## The Young's modulus and longitudinal speed of sound of elemental crystals, as calculated

The table lists Young's modulus and longitudinal speed of sound for 14 elemental crystals. I calculated every value with WC, running SIESTA.

| crystal | structure | Young's modulus (GPa) | longitudinal speed of sound (km/s) |
|---|---|---|---|
| C | diamond | 1103.4 | 17.947 |
| C | P6_3/mmc | 1099.7 | 17.938 |
| Si | P6_3/mmc | 145.8 | 8.618 |
| Fe | hcp | 503.1 | 8.026 |
| Mo | bcc | 330.6 | 6.621 |
| Co | fcc | 285.7 | 6.488 |
| Fe | bcc | 243.8 | 6.306 |
| W | bcc | 410.3 | 5.312 |
| Ge | diamond | 111.5 | 5.030 |
| Pd | P6_3/mmc | 123.2 | 4.716 |
| Ta | bcc | 187.3 | 4.229 |
| Ag | P6_3/mmc | 86.0 | 3.837 |
| Se | P3_221 | 57.7 | 3.554 |
| Sn | I4/mmm | 38.5 | 3.150 |

Crystals with a higher longitudinal speed of sound mostly have a higher Young's modulus as well, though not in every case. Against this, Si has a higher longitudinal speed of sound than W (8.618 km/s against 5.312 km/s), while its Young's modulus is lower: 145.8 GPa against 410.3 GPa. Looking at Young's modulus, C (diamond) comes out highest at 1103.4 GPa and Sn lowest at 38.5 GPa.